## Point defects in crystals that contain tellurium: maximum atomic spin moment and gap between filled and empty levels

The table lists the maximum atomic spin moment and gap between filled and empty levels of 6 point defects in crystals that contain tellurium, calculated with PBE in GPAW. Before these calculations, the crystal structures had been relaxed with r2SCAN.

| crystal | crystal structure | defect | max. spin moment of an atom (μB) | gap between filled and empty levels (eV) |
|---|---|---|---|---|
| Mg3Te2Se | I-4m2 | 16.7% Mn | 4.165 | 1.650 |
| BeTe | zinc blende | close pair of Sb dopants, cell of 32 atoms | 0.000 | 0.256 |
| ZnCdTe2 | Cm | Sb-doped, cell of 32 atoms | 0.257 | 0.143 |
| WTeSe | – | W-on-Te antisite, sheet, cell of 36 atoms | 0.860 | 0.000 |
| BaTe | rock salt | Bi-doped, cell of 32 atoms | 0.205 | 0.000 |
| Zn3TeO6 | R3 | Te vacancy, cell of 39 atoms | 0.425 | 0.000 |

No clear trend connects gap between filled and empty levels with maximum atomic spin moment in this table.